## Density of states near the Fermi level and work function for films that contain titanium

Calculated density of states near the Fermi level and work function for 16 films that contain titanium are given in the table. The calculations used PBE as implemented in Quantum ESPRESSO.

```
crystal	crystal structure	film	DOS within 0.2 eV of the Fermi level (states/eV per atom)	work function (eV)
Ti2AlGa(110)	Pmmm	4.6 Å	1.64	4.311
TiNb2Mo(010)	–	9 Å, Ti at the surface	1.42	4.461
TiNbMo2(010)	Imm2	4.5 Å	1.38	4.340
Ti2Al(11-20)	–	9 Å, Al at the surface	1.35	4.272
HfTiGe2(010)	Amm2	3.8 Å	1.20	4.137
TiNiWMo(110)	F-43m	6.6 Å	1.18	4.565
TiZn2Cu(110)	–	8 Å, Ti at the surface	1.07	4.537
TiCu(100)	–	8 Å, Cu at the surface	1.00	3.563
TiAl3Ni(001)	–	10 Å, Ni at the surface	0.83	4.597
TiSi2(100)	Fddd	3.6 Å	0.66	3.924
ZrTiSi2(010)	Pmc2_1	15.5 Å	0.64	3.739
HfTiVN3(010)	Imm2	6.5 Å	0.54	2.828
TiN(110)	rock salt	10.4 Å	0.48	3.151
Ti2SiC(100)	Pmn2_1	8.9 Å	0.44	3.850
Ti2NbN3(010)	Immm	6.5 Å	0.43	2.874
ZrTiCrN3(010)	Imm2	8.8 Å	0.33	3.047
```

- HfTiVN3(010) shows the smallest work function (2.828 eV), and TiAl3Ni(001) the largest (4.597 eV).
- Crystals with a larger work function tend to have a higher density of states near the Fermi level as well, although the trend is not strict.
- This does not hold for TiAl3Ni(001) and Ti2AlGa(110). Although the work function of TiAl3Ni(001) is larger (4.597 eV compared with 4.311 eV), its density of states near the Fermi level is lower (0.83 states/eV per atom compared with 1.64 states/eV per atom).
- TiNiWMo(110) and TiNbMo2(010) do not follow the tendency either. For TiNiWMo(110) the work function is larger (4.565 eV, as opposed to 4.340 eV for TiNbMo2(010)), whereas its density of states near the Fermi level is lower, 1.18 states/eV per atom compared with 1.38 states/eV per atom.
- A mean work function of 2.975 eV is found for the 4 crystals that contain nitrogen, compared with 4.191 eV for the remainder.